Computed defect formation energy and maximum gap near the Fermi level, point defects in crystals that contain titanium

The table lists defect formation energy and maximum gap near the Fermi level for 15 point defects in crystals that contain titanium, calculated with PBEsol in VASP.

```
crystal,crystal structure,defect,defect formation energy (eV),max. gap near the Fermi level (eV)
HfTi3O8,C222,"Hf-on-Ti antisite (site 2 of 2), cell of 36 atoms",-1.184,2.3
HfTiPb2O6,Pmm2,"Ti-on-Pb antisite, cell of 30 atoms",-1.139,2.0
ZrTi2Pb3O9,Pm,"Zr-on-Ti antisite (5-fold site), cell of 30 atoms",-0.637,2.2
ZrTiGe2O8,Immm,"Ti-on-Zr antisite, cell of 48 atoms",0.635,1.3
TiSi4C5,R3m,"C interstitial, cell of 41 atoms",1.467,0.6
Zr3TiO8,I-42m,"O interstitial, cell of 25 atoms",1.613,3.0
TiSn3SeS7,Cm,"Sn vacancy (next to 6 S), cell of 23 atoms",1.981,0.7
TiPtGe,I-4m2,"Ti-on-Ge antisite, +0.8% biaxial strain in the (001) plane, cell of 24 atoms",2.040,0.5
Hf3TiO8,I-42m,"Ti-on-Hf antisite (8-fold site), cell of 24 atoms",2.525,2.4
CaTi2PbO6,P4mm,"Pb-on-Ca antisite, cell of 40 atoms",4.045,1.9
HfTi2GeO8,Pmmm,"O vacancy (next to 2 Ge and 1 Ti), cell of 35 atoms",4.127,0.6
SrTiO3,P6_3/mmc,"O vacancy (6-fold site), cell of 29 atoms",4.975,2.2
Ti2AlCuO6,R3,"O vacancy (site 1 of 2), cell of 39 atoms",5.096,0.9
BaTiO3,cubic perovskite,"Ba vacancy, cell of 34 atoms",8.861,1.7
ZrTi3O8,Pm,"Ti vacancy (site 1 of 3), cell of 23 atoms",13.906,2.2
```

The maximum gap near the Fermi level ranges from 0.5 eV for the Ti-on-Ge antisite in TiPtGe to 3.0 eV for the O interstitial in Zr3TiO8. Across these entries the maximum gap near the Fermi level and the defect formation energy vary without a clear pattern between them. Averaged over the 12 crystals that contain oxygen, the maximum gap near the Fermi level is 1.9 eV, against 0.6 eV for the remaining ones.